### Band gap and mean nearest-neighbour distance for a set of crystals of space group Cm

Here are the band gap and mean nearest-neighbour distance I calculated for 14 crystals of space group Cm, using PBE as implemented in VASP 6.6.1.

| crystal | band gap (eV) | mean nearest-neighbour distance (Å) |
|---|---|---|
| Mg6Sb3As | 0.204 | 2.80 |
| TaNb2Al7Cu | 0.000 | 2.69 |
| Ni3Sn3Sb | 0.000 | 2.61 |
| Ga3In2Sb2As3 | 0.000 | 2.58 |
| NiCu4Ag | 0.000 | 2.56 |
| Zn5Cd5Se8S2 | 0.641 | 2.51 |
| Ge3Sn8C3 | 0.000 | 2.33 |
| Sb4As2PNF2 | 0.148 | 2.21 |
| BaSrZrRuO6 | 0.000 | 2.17 |
| ZnSn2O3 | 1.149 | 2.14 |
| Al4As3F3 | 1.895 | 2.07 |
| Mg4CdO5 | 1.875 | 2.01 |
| In2GeSnO7 | 1.493 | 1.91 |
| VMn2BiO7 | 0.633 | 1.86 |

The band gap and the mean nearest-neighbour distance broadly run against each other here, so that a larger band gap usually comes with a smaller mean nearest-neighbour distance. Not every pair fits, though. Mg6Sb3As has a band gap of 0.204 eV and Ge3Sn8C3 one of 0.000 eV, so Mg6Sb3As is the one with the larger band gap, and still its mean nearest-neighbour distance of 2.80 Å is larger than the 2.33 Å of Ge3Sn8C3. The 5 crystals that contain oxygen have a mean band gap of 1.030 eV, while the others average 0.321 eV.

With PBE, calculated band gaps usually come out smaller than measured values. Calculations of this kind don't show whether all of these crystals can actually be made, and some of them exist only on paper.